I calculated the Poisson's ratio, Debye temperature and density of 13 crystals of space group Pmm2 that contain oxygen with MACE-MPA-0, using MACE 0.3.16, and collect the results in the table below.

```
crystal,Poisson's ratio,elastic Debye temperature (K),density (g/cm³)
TiSi2Ge4SnO16,0.246,757,5.471
HfSi2GeO8,0.262,716,6.297
KLaSn2O6,0.266,504,6.147
KLiTa2O6,0.264,490,6.438
NaLiTa2O6,0.291,473,6.356
Ba2SrHf3O9,0.248,472,7.876
RbLiTa2O6,0.247,462,6.884
Ca2ScNbO6,0.314,426,3.745
Ti3NbO8,0.381,386,2.788
ScCuSeO,0.283,372,5.204
Ba2LaInCu2O7,0.286,352,6.364
Ti4TeO7,0.314,348,4.229
InCuSO,0.370,239,5.288
```

In this set, the Debye temperature is highest for TiSi2Ge4SnO16 and lowest for InCuSO, at 757 K and 239 K respectively. Crystals with a higher Debye temperature tend to have a lower Poisson's ratio, although the trend is not strict. The trend breaks down for KLaSn2O6 relative to RbLiTa2O6. Its Debye temperature is higher, at 504 K against 462 K, but its Poisson's ratio is higher, at 0.266 against 0.247. In the series NaLiTa2O6 473 K, KLiTa2O6 490 K, RbLiTa2O6 462 K, where only one element changes down a group, the Debye temperature does not change in one direction throughout. Averaged over the 3 crystals that contain copper, the Debye temperature is 321 K. For the other crystals the mean is 503 K. Calculations of this kind do not show whether all of these crystals can be made, and some of them exist only on paper.